Calculated maximum gap near the Fermi level, change in volume per atom and distance to the site's neighbours for point defects in crystals that contain oxygen

The table lists maximum gap near the Fermi level, change in volume per atom and distance to the site's neighbours for 11 point defects in crystals that contain oxygen. All values were calculated with PBEsol in VASP.

```
crystal,crystal structure,defect,max. gap near the Fermi level (eV),change in volume (%),mean distance to neighbours (Å)
NaNO3,R-3c,4.17% Cl,1.2,5.083,2.251
BaZrO3,cubic perovskite,4.17% N,2.4,0.370,2.112
MgO2,R-3m,"Sc-doped, cell of 24 atoms",1.5,2.951,2.104
ZnGa2O4,spinel,"Mn-doped, cell of 28 atoms",0.7,0.825,2.009
TaNbO5,Pmm2,5% N,0.4,0.664,1.996
MgZn2O3,Cmc2_1,16.7% N,1.2,0.904,1.995
BaSnO3,cubic perovskite,25% Fe,0.3,-3.330,1.982
HfTiO4,P2_1/m,"Pd-doped, cell of 24 atoms",0.8,0.942,1.949
NaLiTa2O6,R3,"Mo-doped, cell of 40 atoms",2.3,-0.392,1.944
AlAgO2,P6_3/mmc,"Si-doped, cell of 32 atoms",1.1,0.384,1.827
Ba3Mn2O8,R-3m,"W-doped, cell of 26 atoms",1.4,3.114,1.787
```

The change in volume per atom ranges from -3.330 % for BaSnO3 with 25% Fe to 5.083 % for NaNO3 with 4.17% Cl. No clear pattern links the change in volume per atom to the distance to the site's neighbours in this set.